# Gap between filled and empty levels, substitution energy and maximum atomic spin moment for a set of point defects in crystals that contain oxygen

The calculations used r2SCAN in VASP and cover 11 point defects in crystals that contain oxygen. For each, the table gives the gap between filled and empty levels, substitution energy and maximum atomic spin moment.

```
crystal     crystal structure                      defect  gap between filled and empty levels (eV)  substitution energy (eV)  max. spin moment of an atom (μB)
In2Si2O7                 C2/m  Ge-doped, cell of 33 atoms                                     0.403                      2.72                             0.367
CoH4Cl2O2                C2/m  Ni-doped, cell of 36 atoms                                     1.602                      0.00                             2.665
Nb4Ag2O11                 R3c  Cl-doped, cell of 34 atoms                                     0.000                      4.40                             0.214
Na3ClO                  Pm-3m  Pb-doped, cell of 40 atoms                                     0.000                      3.05                             0.285
Ta2O5                    Cmmm   N-doped, cell of 28 atoms                                     1.707                      4.63                             0.544
ZnGeO3                   Pnma  In-doped, cell of 40 atoms                                     0.000                      2.46                             0.083
BiSbO4                   Cmmm   N-doped, cell of 24 atoms                                     0.000                      4.42                             0.267
TaNO                   P2_1/c   P-doped, cell of 24 atoms                                     0.726                      8.08                             0.293
ZnCdSiGeO6                 R3  Ga-doped, cell of 40 atoms                                     0.000                      0.97                             0.087
Mg2SiO4                 P-3m1   F-doped, cell of 42 atoms                                     1.579                      3.04                             0.317
Zr3SiO8                  Cmmm  Nb-doped, cell of 24 atoms                                     0.944                      2.53                             0.730
```

A larger maximum atomic spin moment generally goes with a larger gap between filled and empty levels, although not in every case. A departure from this pattern appears for Ge-doped In2Si2O7 and P-doped TaNO. The maximum atomic spin moment is larger for Ge-doped In2Si2O7 (0.367 μB) than for P-doped TaNO (0.293 μB), yet the gap between filled and empty levels is smaller for Ge-doped In2Si2O7 (0.403 eV) than for P-doped TaNO (0.726 eV).